We consider 12 crystals that contain tantalum. Their formation energy, density and volume per atom were calculated at the PBE level with Quantum ESPRESSO and are listed in the table. The mean atomic mass in the table is not a result of the calculations but follows directly from the formula.

| crystal | structure | formation energy (eV/atom) | density (g/cm³) | volume per atom (Å³) | mean atomic mass (u) |
|---|---|---|---|---|---|
| TaAl4Co | R-3m | 0.0590 | 5.7 | 16.802 | 57.97 |
| TaMo4 | Fmmm | -0.0556 | 11.5 | 16.240 | 112.95 |
| TiTa2WSi4 | Pmm2 | -0.2653 | 9.5 | 15.477 | 88.24 |
| Ti7TaSiC3 | Cm | -0.4400 | 5.4 | 14.861 | 48.34 |
| TaCo | CsCl type | -0.0835 | 13.7 | 14.552 | 119.94 |
| TaCoRhIr | Pmmm | -0.4926 | 15.8 | 14.030 | 133.75 |
| Ta2Co3Ru3 | Pmmm | -0.1998 | 13.0 | 13.471 | 105.24 |
| NaLiTaNbO6 | C2 | -2.5587 | 5.0 | 13.375 | 39.98 |
| ZrTa2C3 | C2/m | -0.7817 | 11.5 | 11.725 | 81.53 |
| TaNb2VC4 | R3m | -0.5723 | 9.0 | 10.705 | 58.22 |
| HfTi2TaN4 | P3m1 | -1.4958 | 10.2 | 10.438 | 63.90 |
| TiTaN2 | Imm2 | -1.2817 | 10.3 | 10.377 | 64.21 |

The values of the volume per atom span a range between TiTaN2, at 10.377 Å³, and TaAl4Co, at 16.802 Å³. The volume per atom and the formation energy broadly rise together: a larger volume per atom usually goes with a higher formation energy. Compared with TaCo, TiTa2WSi4 has a larger volume per atom (15.477 Å³ versus 14.552 Å³) but a formation energy that is lower (-0.2653 eV/atom versus -0.0835 eV/atom), contrary to the general tendency. Ta2Co3Ru3 and NaLiTaNbO6 have nearly the same volume per atom, 13.471 Å³ and 13.375 Å³, but clearly different formation energies, -0.1998 eV/atom and -2.5587 eV/atom.